### Mean nearest-neighbour distance and bulk modulus in crystals of space group P3m1

The mean nearest-neighbour distance and bulk modulus of 13 crystals of space group P3m1 were calculated with PBEsol in VASP and are tabulated below.

| crystal | mean nearest-neighbour distance (Å) | bulk modulus (GPa) |
|---|---|---|
| CsTiTlCl6 | 2.5510 | 10 |
| RbAu3PBr | 2.5620 | 16 |
| NaLi5Bi2 | 2.8157 | 25 |
| Zn2HgTe3 | 2.6580 | 47 |
| Mg3Cd3Se5S | 2.5623 | 51 |
| CaCd2SbP | 2.7833 | 53 |
| Mg6TeS5 | 2.4687 | 53 |
| Sn3TeSeS | 2.9554 | 54 |
| Al2BAs2P | 2.2361 | 88 |
| Si7Ge | 2.3582 | 91 |
| Al2InPN2 | 2.0459 | 124 |
| Si3GeC2 | 1.9710 | 126 |
| Al3GaIn2N6 | 1.9358 | 171 |

The highest bulk modulus, 171 GPa, belongs to Al3GaIn2N6, the lowest, 10 GPa, to CsTiTlCl6. In most cases the bulk modulus is lower where the mean nearest-neighbour distance is larger.

Although the mean nearest-neighbour distance of Sn3TeSeS is larger than that of CsTiTlCl6 (2.9554 Å against 2.5510 Å), its bulk modulus is higher (54 GPa against 10 GPa). The comparison of CaCd2SbP with RbAu3PBr also runs counter to the tendency. The mean nearest-neighbour distance of CaCd2SbP is larger (2.7833 Å against 2.5620 Å), while its bulk modulus (53 GPa) is higher than that of RbAu3PBr (16 GPa).